**Table of crystals of space group R3 with longitudinal speed of sound, volume per atom and bulk modulus**

What follows is a table of 19 crystals of space group R3. The longitudinal speed of sound, volume per atom and bulk modulus in it were calculated at the SevenNet-l3i5 level with SevenNet.

\begin{tabular}{lrrr}
\hline
crystal & longitudinal speed of sound (km/s) & volume per atom (Å³) & bulk modulus (GPa) \\
\hline
Zn6Se5S & 4.3 & 23.125 & 59.22 \\
Mg2GeSnS6 & 5.3 & 20.455 & 67.04 \\
Ba3MgZn2B3O9F3 & 5.1 & 14.168 & 77.93 \\
Ru4Si3Ge & 4.9 & 13.709 & 135.77 \\
Mg2Zn3CdO6 & 5.8 & 13.022 & 114.91 \\
Sc2AlN3 & 8.2 & 12.668 & 154.35 \\
MgCdSn2O6 & 5.8 & 12.598 & 131.86 \\
LuGaIn2O6 & 5.7 & 12.508 & 163.79 \\
Li2BiSbO6 & 4.0 & 12.436 & 67.55 \\
YAlIn2O6 & 6.3 & 12.205 & 148.75 \\
LiTaNbAgO6 & 4.5 & 12.065 & 90.26 \\
ZrTiMn2O6 & 6.7 & 11.982 & 147.50 \\
LiTa2AgO6 & 4.7 & 11.889 & 105.78 \\
LaScTiAlO6 & 7.0 & 11.655 & 160.44 \\
ZrTiNi2O6 & 6.8 & 11.046 & 162.65 \\
LaLuAl2O6 & 6.4 & 10.783 & 163.89 \\
Ti2FeNiO6 & 6.8 & 10.620 & 167.77 \\
Y3Al4GaO12 & 7.4 & 10.331 & 160.76 \\
AlFe3O6 & 7.1 & 10.065 & 123.37 \\
\hline
\end{tabular}

There is a general tendency for the longitudinal speed of sound to be higher when the bulk modulus is higher, but it is a tendency, not a strict rule. LuGaIn2O6 and AlFe3O6 go against the trend. The bulk modulus is higher for LuGaIn2O6 (163.79 GPa versus 123.37 GPa), but the longitudinal speed of sound of LuGaIn2O6 (5.7 km/s) is lower than that of AlFe3O6 (7.1 km/s). A further case is LaLuAl2O6 against Sc2AlN3. With 163.89 GPa against 154.35 GPa, LaLuAl2O6 has the higher bulk modulus, but its longitudinal speed of sound is lower: 6.4 km/s against 8.2 km/s. If you take the 3 entries that contain lithium, their longitudinal speed of sound averages 4.4 km/s. For the others the average is 6.2 km/s.